# Ionisation energy, electron affinity and band gap for a set of films with (0001) faces

The following table summarises the ionisation energy, electron affinity and band gap of 9 films with (0001) faces, each calculated with PBEsol as implemented in VASP.

| crystal | crystal structure | film | ionisation energy (eV) | electron affinity (eV) | band gap (eV) |
|---|---|---|---|---|---|
| Li3Bi(0001) | P6_3/mmc | 12.7 Å | 3.00 | 2.33 | 0.671 |
| In2S3(0001) | R-3c | 8.8 Å | 6.83 | 5.07 | 1.754 |
| SiO2(0001) | P3_221 | 16.4 Å | 8.36 | 4.59 | 3.773 |
| Gd2O3(0001) | R-3c | 7.5 Å | 3.28 | 1.31 | 1.971 |
| Al5GaO9(0001) | – | 13 Å, Ga at the surface | 6.34 | 2.34 | 4.003 |
| K3Sb(0001) | P6_3/mmc | 16.0 Å | 2.38 | 1.88 | 0.499 |
| LaCl3(0001) | P6_3/m | 4.3 Å | 8.26 | 3.44 | 4.817 |
| C(0001) | P6_3/mmc | 18.7 Å, H-capped | 3.07 | 0.77 | 2.294 |
| Na3Sb(0001) | P6_3/mmc | 18.9 Å | 2.83 | 2.31 | 0.519 |

The electron affinity ranges from 0.77 eV for C(0001) to 5.07 eV for In2S3(0001). In most cases, a larger electron affinity goes together with a higher ionisation energy. A comparison of Li3Bi(0001) with Gd2O3(0001) runs against this tendency: Li3Bi(0001) has a larger electron affinity (2.33 eV against 1.31 eV), and yet its ionisation energy, 3.00 eV, is lower than the 3.28 eV of Gd2O3(0001). Al5GaO9(0001) and Na3Sb(0001) have nearly the same electron affinity (2.34 eV and 2.31 eV), but their ionisation energy differs clearly: 6.34 eV for Al5GaO9(0001) and 2.83 eV for Na3Sb(0001).